## Results for lanthanum vacancies: density of states near the Fermi level, outward shift of the neighbours and maximum shift of a host atom

Calculations with PBEsol in VASP were carried out for 8 lanthanum vacancies, and the resulting density of states near the Fermi level, outward shift of the neighbours and maximum shift of a host atom are collected below.

```
crystal     crystal structure                                                                   defect  DOS within 0.4 eV of the Fermi level (states/eV per atom)  mean outward shift of neighbours (Å)  max. shift of a host atom (Å)
LaMg2             cubic Laves                                             La vacancy, cell of 23 atoms                                                      1.036                                  0.00                          0.054
La2Sb                  I4/mmm                               La vacancy (8-fold site), cell of 29 atoms                                                      1.091                                 -0.20                          0.613
BaLaMg4                 F-43m                                             La vacancy, cell of 23 atoms                                                      0.939                                  0.04                          0.126
LaHg2                  P6/mmm     La vacancy, −1% biaxial strain in the (0001) plane, cell of 35 atoms                                                      0.706                                 -0.04                          0.189
LaSb                rock salt                                             La vacancy, cell of 31 atoms                                                      0.384                                  0.02                          0.022
LaPd5                  P6/mmm                                             La vacancy, cell of 35 atoms                                                      0.814                                 -0.02                          0.113
LaGa2                    Cmmm  La vacancy, −2.4% biaxial strain in the (11-20) plane, cell of 23 atoms                                                      0.610                                 -0.05                          0.384
La2ZnPtGe2              P-6m2                                             La vacancy, cell of 23 atoms                                                      0.635                                  0.00                          0.123
```

Values of the outward shift of the neighbours range from -0.20 Å for the La vacancy in La2Sb to 0.04 Å for the La vacancy in BaLaMg4. A larger maximum shift of a host atom mostly goes with a smaller outward shift of the neighbours. The tendency does not hold for the La vacancy in BaLaMg4 compared with the La vacancy in LaMg2. With maximum shift of a host atom values of 0.126 Å and 0.054 Å, their outward shifts of the neighbours are 0.04 Å and 0.00 Å, so the outward shift of the neighbours of the La vacancy in BaLaMg4 is larger.